### A table of change in volume per atom and density of states near the Fermi level for point defects in crystals that contain silicon

Here we have 17 point defects in crystals that contain silicon, and for each one the table lists the change in volume per atom and density of states near the Fermi level, all calculated with PBEsol in VASP 6.6.1.

\begin{tabular}{lrrrr}
\hline
crystal & crystal structure & defect & change in volume (\%) & DOS within 0.4 eV of the Fermi level (states/eV per atom) \\
\hline
NbMnSi & P-62m & 11.1\% Ga & 0.6 & 0.769 \\
Ti5Si3 & P6\_3/mcm & Nb-doped, cell of 32 atoms & 0.6 & 0.696 \\
Sc5Si3 & P6\_3/mcm & Zr-doped, cell of 32 atoms & -0.3 & 0.692 \\
TiSi & Cmmm & Sc-doped, cell of 32 atoms & 1.1 & 0.602 \\
Ti4Si3Ge & P2/m & 6.25\% Ta & 0.4 & 0.582 \\
MoSiC2 & P-4m2 & 25\% Cr & -1.6 & 0.558 \\
PdRuSi4 & R-3m & 6.25\% As & 1.0 & 0.328 \\
TiSi2 & Fddd & 12.5\% Nb & 0.5 & 0.312 \\
PdPtSi2 & P2\_1/m & 25\% Ag & 1.3 & 0.290 \\
Si3Sn2C & P3m1 & Co-doped, cell of 24 atoms & -2.8 & 0.285 \\
Si4SnC & P3m1 & B-doped, −1.6\% biaxial strain in the (0001) plane, cell of 24 atoms & 0.7 & 0.222 \\
Si7Ge3C4 & Imm2 & 25\% N & 1.3 & 0.219 \\
PtSi & Pnma & 12.5\% Al & 0.2 & 0.218 \\
Si4Ge2SnC3 & R3m & Al-doped, cell of 30 atoms & -0.1 & 0.184 \\
Si4Ge3C & R3m & 6.25\% In & 1.8 & 0.137 \\
Si5GeC4 & Cm & 8.33\% N & -0.7 & 0.130 \\
Si3Ge2Sn & P3m1 & B-doped, cell of 24 atoms & -4.1 & 0.098 \\
\hline
\end{tabular}

Nothing in the table has a density of states near the Fermi level above that of NbMnSi with 11.1% Ga, 0.769 states/eV per atom, or below that of B-doped Si3Ge2Sn, 0.098 states/eV per atom. As for change in volume per atom and density of states near the Fermi level, I can't see a clear link between them in these numbers. Here's one grouping: 4 crystals that contain titanium, with a mean density of states near the Fermi level of 0.548 states/eV per atom, and the others, with a mean of 0.318 states/eV per atom.